The table gives calculated values of the density, elastic constant C12 and longitudinal speed of sound for 7 crystals of three elements. The calculations were done in UPET 0.3.1 with PET-OMAD-S.

| crystal | structure | density (g/cm³) | C12 (GPa) | longitudinal speed of sound (km/s) |
|---|---|---|---|---|
| Sc2CdSe4 | I-4 | 4.3 | 17.9 | 2.8 |
| LuPd2Pb | Heusler | 13.0 | 98.8 | 3.3 |
| Zn4TeSe3 | P-43m | 5.5 | 47.3 | 4.1 |
| TiNiSn | half-Heusler | 7.4 | 73.2 | 5.4 |
| Ni2HN | P-4m2 | 6.9 | 84.5 | 6.1 |
| LiZnP | half-Heusler | 3.8 | 37.0 | 6.1 |
| LiBeP | P4/nmm | 2.0 | 12.5 | 7.7 |

- Of the crystals in the table, LuPd2Pb has the highest density, at 13.0 g/cm³, and LiBeP has the lowest density, at 2.0 g/cm³.
- Crystals with a higher elastic constant C12 mostly have a higher density as well, although this is a tendency and not a strict rule.
- Ni2HN departs from this tendency: its elastic constant C12 is higher than that of TiNiSn (84.5 GPa against 73.2 GPa), yet its density is lower (6.9 g/cm³ against 7.4 g/cm³).